## Computed bulk modulus, mean nearest-neighbour distance and formation energy across crystals of three elements

Calculations with PBE in the unnamed code provided the bulk modulus, mean nearest-neighbour distance and formation energy of 11 crystals of three elements, which are summarized in the table below. Unlike the other columns, the mean atomic mass is taken from the formula and not from the calculations.

| crystal | structure | bulk modulus (GPa) | mean nearest-neighbour distance (Å) | mean atomic mass (u) | formation energy (eV/atom) |
|---|---|---|---|---|---|
| SiCO4 | C222_1 | 55 | 1.431 | 17.35 | -1.7921 |
| ZrSiO4 | P-42_1m | 209 | 1.846 | 30.55 | -2.8228 |
| GaInO3 | C2/m | 131 | 1.923 | 46.51 | -1.6958 |
| NbGeO4 | Cmmm | 208 | 1.944 | 38.26 | -2.0624 |
| ZnSnO3 | P2/c | 91 | 2.023 | 46.42 | -1.3547 |
| InHO | Fddd | 105 | 2.051 | 43.94 | -0.6730 |
| InCuSe2 | I-42d | 53 | 2.498 | 84.08 | -0.4368 |
| Al4CuRu | P4/nmm | 106 | 2.521 | 45.42 | -0.2561 |
| TaW6Mo | R-3m | 286 | 2.762 | 172.49 | -0.0579 |
| Mg6AlSn | P-6m2 | 43 | 3.100 | 36.44 | -0.0510 |
| La4BiSb3 | Pm-3m | 51 | 3.287 | 141.24 | -1.2215 |

When the crystals are compared pairwise, the one with the higher formation energy mostly has the larger mean nearest-neighbour distance too. Not every pair follows the rule. For Al4CuRu the formation energy is -0.2561 eV/atom and for La4BiSb3 it is -1.2215 eV/atom, yet the mean nearest-neighbour distance of Al4CuRu (2.521 Å) is smaller than that of La4BiSb3 (3.287 Å). Of all entries, ZrSiO4 shows the lowest formation energy, -2.8228 eV/atom, and Mg6AlSn the highest, -0.0510 eV/atom.